## Calculated density, formation energy and mean nearest-neighbour distance of crystals that contain tin

The table below lists the density, formation energy and mean nearest-neighbour distance of 15 crystals that contain tin, calculated with vdW-DF-cx in SIESTA. The mean atomic mass is not a calculated result. It follows directly from the formula.

| crystal | structure | density (g/cm³) | formation energy (eV/atom) | mean atomic mass (u) | mean nearest-neighbour distance (Å) |
|---|---|---|---|---|---|
| Ag3AuSn4 | Pmma | 8.9 | 0.012 | 124.43 | 2.839 |
| Au2SnPbS5 | P3m1 | 7.7 | −0.253 | 97.79 | 2.626 |
| CoCuSn8 | C222 | 7.6 | −0.014 | 107.22 | 2.711 |
| Ba2SnPbO6 | P4/mmm | 7.5 | −2.145 | 69.66 | 2.274 |
| W3SnSe4S4 | Pmm2 | 7.4 | −0.490 | 92.86 | 2.493 |
| Sn2PbSe2S | P3m1 | 6.5 | −0.622 | 105.77 | 2.980 |
| GeSnSb4Te8 | C2/m | 6.3 | −0.163 | 121.37 | 3.038 |
| ZrTiSn2Te8 | P2/m | 6.2 | −0.444 | 116.44 | 2.868 |
| Na2HfSnO4 | Cm | 5.4 | −2.068 | 50.90 | 2.132 |
| CdSnS2 | P4mm | 5.2 | −0.413 | 73.81 | 2.669 |
| SiGe2Sn | P-4m2 | 4.7 | 0.066 | 73.01 | 2.513 |
| Si3GeSnC3 | R3m | 4.5 | 0.011 | 38.95 | 2.019 |
| VSnS4 | P2/m | 4.1 | −0.774 | 49.65 | 2.415 |
| SnCl2 | fluorite | 3.9 | −1.377 | 63.20 | 2.966 |
| CaSnF6 | Fm-3m | 2.9 | −3.046 | 34.10 | 2.039 |

There is a clear tendency in the table. Crystals whose mean atomic mass is higher usually have a mean nearest-neighbour distance that is larger. One pair that goes against it is Au2SnPbS5 (mean atomic mass 97.79 u, mean nearest-neighbour distance 2.626 Å) and SnCl2 (mean atomic mass 63.20 u, mean nearest-neighbour distance 2.966 Å). Au2SnPbS5 has the higher mean atomic mass, yet its mean nearest-neighbour distance is smaller. Start with the extremes: the mean nearest-neighbour distance is largest for GeSnSb4Te8, at 3.038 Å, and smallest for Si3GeSnC3, at 2.019 Å.